# On the densities of states near the Fermi level of crystals of two elements

For 12 crystals of two elements, densities of states near the Fermi level were calculated with PBE in VASP and are tabulated below. The geometries come from an earlier PBEsol relaxation. Unlike the other columns, the mean atomic mass follows from the formula alone.

| crystal | structure | DOS within 0.2 eV of the Fermi level (states/eV per atom) | mean atomic mass (u) |
|---|---|---|---|
| NiPt3 | C2/c | 1.57 | 160.98 |
| NiHg3 | P6_3/mmc | 0.55 | 165.12 |
| WMo | Imma | 0.52 | 139.90 |
| W4Mo | Fmmm | 0.47 | 166.26 |
| TaAl2 | Cmmm | 0.46 | 78.30 |
| CuSn4 | Ccce | 0.43 | 107.68 |
| Al2N | I4_1/amd | 0.38 | 22.66 |
| ZrRu | CsCl type | 0.30 | 96.15 |
| Ge5C | I-4m2 | 0.11 | 62.53 |
| Si7C | P3m1 | 0.10 | 26.08 |
| TaN | P-62m | 0.09 | 97.48 |
| Si5C | Imm2 | 0.07 | 25.41 |

Of all entries, NiPt3 has the highest density of states near the Fermi level, at 1.57 states/eV per atom, and Si5C the lowest, at 0.07 states/eV per atom. Crystals whose density of states near the Fermi level is higher tend to have a higher mean atomic mass as well. An exception: Al2N has the higher density of states near the Fermi level (0.38 states/eV per atom against 0.09 states/eV per atom for TaN) but a lower mean atomic mass (22.66 u against 97.48 u). Compared with W4Mo, NiPt3 too has a higher density of states near the Fermi level (1.57 states/eV per atom to 0.47 states/eV per atom) and yet a lower mean atomic mass (160.98 u to 166.26 u). Mean density of states near the Fermi level: 0.09 states/eV per atom for the 3 crystals that contain carbon, 0.53 states/eV per atom for the others.